Sheets that contain tellurium compared by layer spacing and mean nearest-neighbour distance

Below are 10 sheets that contain tellurium. For each, the table gives layer spacing and mean nearest-neighbour distance, calculated with rev-vdW-DF2 in VASP.

```
crystal                         form  layer spacing (Å)  mean nearest-neighbour distance (Å)
Cu2TeS                      3 layers              5.629                                 2.38
WTeS             parallel, S over Te              7.245                                 2.53
Ti2PTe2       turned 180°, Te over P              9.620                                 2.60
ZrPt2Te3Se3                 2 layers              6.027                                 2.61
Sn2TeSe2S                   2 layers              6.182                                 2.72
HfTeSe          parallel, Se over Se              6.484                                 2.74
CdSiTe2Se       parallel, Te over Si             10.360                                 2.78
GeSb2Te3S       parallel, Te over Sb             13.872                                 2.91
GeBi2Te3Se   turned 180°, Te over Se             14.067                                 3.00
SnBiSbTe4       parallel, Te over Bi             14.322                                 3.09
```

SnBiSbTe4 has the largest mean nearest-neighbour distance in the table, at 3.09 Å. Cu2TeS has the smallest mean nearest-neighbour distance, at 2.38 Å. As a rule, a larger mean nearest-neighbour distance goes with a larger layer spacing. Some crystals may not follow it. ZrPt2Te3Se3 goes against this. Its mean nearest-neighbour distance is larger than that of WTeS, 2.61 Å against 2.53 Å. Yet its layer spacing is smaller: 6.027 Å against 7.245 Å. This is not the only exception. Sn2TeSe2S has a larger mean nearest-neighbour distance than Ti2PTe2, at 2.72 Å against 2.60 Å. But the layer spacing of Sn2TeSe2S is smaller than that of Ti2PTe2: 6.182 Å compared with 9.620 Å. Compare Ti2PTe2 with ZrPt2Te3Se3. Their mean nearest-neighbour distance values, 2.60 Å and 2.61 Å, nearly match. Their layer spacing values, 9.620 Å and 6.027 Å, clearly do not.